The table lists minimum direct gap and ionisation energy for 6 films that contain strontium. All values were calculated with HSE06@PBE in GPAW 26.7.0. Relaxation of the structures was done earlier with PBEsol, not with the method used here.

```
crystal           crystal structure    film  minimum direct gap (eV)  ionisation energy (eV)
SrZnCdAs2(11-20)               P3m1   8.6 Å                     1.20                     4.3
BaSr2O3(10-10)                P-3m1   9.6 Å                     2.28                     3.8
SrSb2O6(10-11)                P-31m   7.0 Å                     3.99                     8.0
Sr2CN2Cl2(010)                 C2/m   6.3 Å                     4.09                     5.4
SrCdF4(11-20)                  R-3m   7.9 Å                     6.42                     8.4
SrF2(110)                  fluorite  10.2 Å                     7.47                     8.2
```

SrF2(110) and SrZnCdAs2(11-20) mark the two ends of the minimum direct gap range. The value is 7.47 eV for SrF2(110) and 1.20 eV for SrZnCdAs2(11-20). Where the minimum direct gap is larger, the ionisation energy is mostly higher too. BaSr2O3(10-10) and SrZnCdAs2(11-20) go against this tendency. BaSr2O3(10-10) has the larger minimum direct gap of the two (2.28 eV against 1.20 eV). Yet its ionisation energy is lower: 3.8 eV against 4.3 eV.